Using MACE and MACE-MPA-0+D3(BJ), we obtained the density and volume per atom of 11 crystals of space group P-42_1m that contain oxygen, listed in the table that follows. Unlike the calculated values, the mean atomic mass comes from the formula rather than from the calculations.

| crystal | mean atomic mass (u) | density (g/cm³) | volume per atom (Å³) |
|---|---|---|---|
| SiGeO4 | 27 | 5.23 | 8.72 |
| TiGeO4 | 31 | 5.12 | 9.96 |
| SnSiO4 | 35 | 5.83 | 10.00 |
| Al2TeO6 | 31 | 5.06 | 10.11 |
| GeSnO4 | 43 | 6.47 | 10.92 |
| HfGeO4 | 53 | 7.97 | 10.94 |
| ZrGeO4 | 38 | 5.59 | 11.28 |
| LuTaO4 | 70 | 9.12 | 12.74 |
| ZrSnO4 | 46 | 5.93 | 12.79 |
| La2Si3N4O3 | 39 | 5.03 | 12.82 |
| KLaZrSnO6 | 48 | 5.88 | 13.66 |

KLaZrSnO6 has the largest volume per atom in the table, at 13.66 Å³, and SiGeO4 has the smallest volume per atom, at 8.72 Å³. As a rule, though not a strict one, the volume per atom increases along with the mean atomic mass. The trend does not hold for HfGeO4 and La2Si3N4O3. Although the mean atomic mass of HfGeO4 is higher (53 u versus 39 u), its volume per atom (10.94 Å³) is smaller than that of La2Si3N4O3 (12.82 Å³). In the series TiGeO4 9.96 Å³, ZrGeO4 11.28 Å³, HfGeO4 10.94 Å³, where only one element changes down its group, the volume per atom neither rises nor falls consistently. Splitting the table, we find a mean volume per atom of 12.58 Å³ for the 3 crystals that contain zirconium and of 10.78 Å³ for all others.